# Volume per atom, density, maximum zone-centre phonon frequency without LO shift and minimum optical phonon frequency of crystals of space group P-3m1

Below are 16 crystals of space group P-3m1. For each, volume per atom, density, maximum zone-centre phonon frequency without LO shift and minimum optical phonon frequency were computed with EAM in LAMMPS.

```
crystal	volume per atom (Å³)	density (g/cm³)	max. phonon at Γ, no LO shift (cm⁻¹)	min. optical phonon at Γ (cm⁻¹)
CoNi2	10.98	8.89	278	118.8
Fe8CoNi3	11.43	8.25	282	28.0
Co2NiCu3	11.44	8.88	306	60.9
Fe8Ni3Cu	11.53	8.24	280	26.8
Cu5Pt	12.18	11.65	272	41.3
Co2Pd	12.62	9.84	268	92.1
NiCu2Ag	13.36	9.12	263	51.9
Al2Cu	13.78	4.72	327	138.8
FePt5	14.31	19.94	237	37.3
PdPt2	14.86	18.49	177	65.5
Ta3Cu2	16.24	13.70	235	-43.5
TaMo2	16.29	12.67	234	124.5
Ag5Pt	16.40	12.40	178	32.6
TaW2	16.47	18.43	186	112.4
TaAl	17.68	9.76	219	-37.2
Al3Ag2	19.31	5.10	258	52.8
```

Sort the rows by maximum zone-centre phonon frequency without LO shift, and the density mostly falls. Exceptions exist. Take FePt5: its maximum zone-centre phonon frequency without LO shift, 237 cm⁻¹, is higher than that of Ag5Pt, 178 cm⁻¹. Yet its density, 19.94 g/cm³, is higher than that of Ag5Pt, 12.40 g/cm³. Averaged over the 6 crystals that contain copper, the maximum zone-centre phonon frequency without LO shift is 280 cm⁻¹. Over all other crystals it is 232 cm⁻¹. The table lists imaginary frequencies as negative numbers. A structure with such a mode is not stable as given.